### Table of elastic constant C33, elastic constant C44, formation energy and Young's modulus for crystals of space group R3 that contain tin

Using UPET 0.3.1 at the PET-OMat-S level, we calculated the elastic constant C33, elastic constant C44, formation energy and Young's modulus of 6 crystals of space group R3 that contain tin. The results are tabulated below.

```
crystal     C33 (GPa)  C44 (GPa)  formation energy (eV/atom)  Young's modulus (GPa)
Ti3Nb3SnSb     163.93      45.00                     −0.3045                   98.3
Zr3Nb3SnSb     125.29      38.53                     −0.2665                   74.7
Hf3Nb3SnSb     171.74      51.88                     −0.2182                  102.7
Fe4Si3Sn       267.16      87.63                     −0.2023                  219.6
FeIr3Sn4       192.34      48.85                      0.0035                  127.0
Si11Sn         182.57      46.66                      0.0514                  132.4
```

In terms of Young's modulus, the extremes are Fe4Si3Sn (219.6 GPa) and Zr3Nb3SnSb (74.7 GPa). Sorting the table by Young's modulus shows the elastic constant C33 generally increasing as well, with some exceptions. Si11Sn and FeIr3Sn4 go against this tendency. Si11Sn has the higher Young's modulus (132.4 GPa against 127.0 GPa), yet its elastic constant C33 is lower (182.57 GPa against 192.34 GPa). Along Ti3Nb3SnSb 98.3 GPa, Zr3Nb3SnSb 74.7 GPa, Hf3Nb3SnSb 102.7 GPa, in which a single element is replaced by the next one down its group, the Young's modulus rises at some steps and falls at others. The mean Young's modulus is 91.9 GPa among the 3 crystals that contain niobium and 159.7 GPa among the rest.